For 10 crystals that contain titanium, density of states near the Fermi level and mean nearest-neighbour distance as calculated with PBEsol using VASP.

```
crystal     structure  DOS within 0.2 eV of the Fermi level (states/eV per atom)  mean nearest-neighbour distance (Å)
TiSe             Pnma                                                        0.5                               2.5130
NaLaTiNbO6      F-43m                                                        0.2                               2.1148
Zr2TiN       P6_3/mmc                                                        0.9                               2.4522
Ti2SnB       P6_3/mmc                                                        0.4                               2.3853
TiTa3NbC5         R3m                                                        0.3                               2.2025
Ti2IrMo       Heusler                                                        0.8                               2.6732
TiNbAl2Co4       Pmm2                                                        0.9                               2.4711
TiGe2          I4/mmm                                                        0.6                               2.7509
TiMoC2           R-3m                                                        0.3                               2.1470
Ti3Ir2W3         Pmm2                                                        0.6                               2.5321
```

Where mean nearest-neighbour distance is larger, density of states near the Fermi level is mostly higher as well. Against the trend, TiGe2 has a larger mean nearest-neighbour distance than Zr2TiN, 2.7509 Å against 2.4522 Å, while its density of states near the Fermi level of 0.6 states/eV per atom is lower than the 0.9 states/eV per atom of Zr2TiN. Not all crystals listed here are necessarily possible to make. Some exist only on paper, and calculations like these do not settle the question.